**Results for crystals that contain tantalum: formation energy and density of states near the Fermi level**

My calculations with PBEsol in ABINIT 10.8.3 gave the formation energy and density of states near the Fermi level of the 17 crystals that contain tantalum shown in the table. I did not calculate the mean atomic mass, since it can be worked out from the chemical formula alone.

\begin{tabular}{lrrrr}
\hline
crystal & structure & mean atomic mass (u) & formation energy (eV/atom) & DOS within 0.2 eV of the Fermi level (states/eV per atom) \\
\hline
Ta3Pd & Pm-3n & 162.32 & -0.1770 & 1.067 \\
TaNb2W & Heusler & 137.65 & -0.0218 & 1.019 \\
TaPd2 & Immm & 131.26 & -0.4829 & 0.584 \\
Ta2AsP & P-6m2 & 116.95 & -0.8171 & 0.147 \\
TaWN2 & P-6m2 & 98.20 & -0.8216 & 0.404 \\
TaN & WC type & 97.48 & -1.3768 & 0.035 \\
HfTaWC3 & P3m1 & 96.55 & -0.5584 & 0.340 \\
TaC & rock salt & 96.48 & -0.6925 & 0.312 \\
TiTaCu2Ag & I4mm & 92.76 & 0.0797 & 0.965 \\
TiTaSe4 & Cmmm & 90.78 & -0.8205 & 0.518 \\
TaCo6W & P-6m2 & 89.80 & -0.2000 & 0.952 \\
Ta3NbC4 & I4/mmm & 85.47 & -0.6819 & 0.326 \\
Ta2CrN3 & P-62m & 75.99 & -1.1464 & 0.294 \\
Ta2VN3 & P-62m & 75.81 & -1.3451 & 0.205 \\
TaVSi2 & Immm & 72.02 & -0.3238 & 0.582 \\
TaMo2N3 & P-62m & 69.15 & -0.8199 & 0.528 \\
Zr2TaSbN4 & P-6m2 & 67.65 & -1.0297 & 0.387 \\
\hline
\end{tabular}

The formation energy ranges from -1.3768 eV/atom for TaN to 0.0797 eV/atom for TiTaCu2Ag. Crystals with a higher density of states near the Fermi level mostly have a higher formation energy as well, though this is a tendency and not a strict rule. I noticed at least one case that does not fit. With 0.404 states/eV per atom, the density of states near the Fermi level of TaWN2 is higher than the 0.312 states/eV per atom of TaC, but the formation energy of TaWN2 is lower, at -0.8216 eV/atom against -0.6925 eV/atom. If I only take the 6 crystals that contain nitrogen, the mean formation energy is -1.0899 eV/atom. The other crystals give a mean of -0.4269 eV/atom.